## Table of change in volume per atom, maximum atomic spin moment and substitution energy for point defects in crystals that contain arsenic

The table lists change in volume per atom, maximum atomic spin moment and substitution energy for 6 point defects in crystals that contain arsenic, calculated with r2SCAN in the unnamed code.

```
crystal,crystal structure,defect,change in volume (%),max. spin moment of an atom (μB),substitution energy (eV)
MgGeAs2,I-42d,"Ta-doped, cell of 32 atoms",0.903,0.5,0.7
NaZnAs,P4/nmm,"Pb-doped, cell of 24 atoms",6.925,0.0,2.2
Al5In2As4P3,R3m,"Si-doped, cell of 42 atoms",0.652,0.2,2.6
Cd2Si2As3P,C2,"Ge-doped, cell of 32 atoms",1.012,0.2,1.5
Fe2As,P4/nmm,"Ni-doped, cell of 24 atoms",-0.920,3.0,-0.3
LaAsO4,I4_1/a,"Ge-doped, cell of 24 atoms",0.642,0.2,1.4
```

The substitution energy ranges from -0.3 eV for Ni-doped Fe2As to 2.6 eV for Si-doped Al5In2As4P3. Crystals with a larger maximum atomic spin moment mostly have a lower substitution energy. Compare Si-doped Al5In2As4P3 with Pb-doped NaZnAs: maximum atomic spin moment 0.2 μB and 0.0 μB, substitution energy 2.6 eV and 2.2 eV. Here the larger maximum atomic spin moment comes with the higher substitution energy. All defects are taken as neutral, and the energies refer to atoms exchanged with the pure elements.